Listed below are 18 hydrogen interstitials in crystals that contain sulfur with their defect formation energy and maximum shift of a host atom, all calculated with PBE+D3(BJ) in VASP.

| crystal | crystal structure | defect | defect formation energy (eV) | max. shift of a host atom (Å) |
|---|---|---|---|---|
| Hf3Se2S4 | P-3m1 | H interstitial, cell of 37 atoms | 0.777 | 0.11 |
| WS2 | P6_3/mmc | H interstitial, cell of 25 atoms | 1.669 | 0.09 |
| ReWMo2S8 | Pmm2 | H interstitial, cell of 25 atoms | 1.492 | 0.09 |
| WMoTe2S2 | P-6m2 | H interstitial, −0.75% biaxial strain in the (0001) plane, cell of 25 atoms | 0.178 | 0.04 |
| W4Se7S | P3m1 | H interstitial, cell of 37 atoms | 1.163 | 0.05 |
| GaInSeS | R3m | H interstitial, cell of 29 atoms | 1.319 | 0.57 |
| PtSeS | P3m1 | H interstitial, cell of 25 atoms | 0.682 | 0.59 |
| TiS2 | CdI2 type | H interstitial, cell of 28 atoms | 0.247 | 0.12 |
| TiMoS4 | P-6m2 | H interstitial, cell of 25 atoms | -0.016 | 0.14 |
| Sb2SeSI2 | Pmn2_1 | H interstitial, cell of 25 atoms | 1.157 | 0.28 |
| HfTiSe2S2 | P-3m1 | H interstitial, cell of 25 atoms | 0.200 | 0.13 |
| HfS2 | CdI2 type | H interstitial, cell of 28 atoms | 0.756 | 0.12 |
| TiSnSe3S | P3m1 | H interstitial, cell of 25 atoms | 0.080 | 0.16 |
| NbS2 | P6_3/mmc | H interstitial, cell of 25 atoms | -0.476 | 0.04 |
| SnSeS | P3m1 | H interstitial, cell of 37 atoms | 0.550 | 0.39 |
| ZrHfSe2S2 | P-3m1 | H interstitial, cell of 25 atoms | 0.615 | 0.10 |
| TiMoSeS3 | P3m1 | H interstitial, cell of 25 atoms | -0.065 | 0.07 |
| ZrSn3S8 | C2/m | H interstitial, cell of 25 atoms | 0.111 | 0.16 |

Here, maximum shift of a host atom and defect formation energy show no consistent connection. The defects are neutral, and their energies are for atoms exchanged with the pure elements.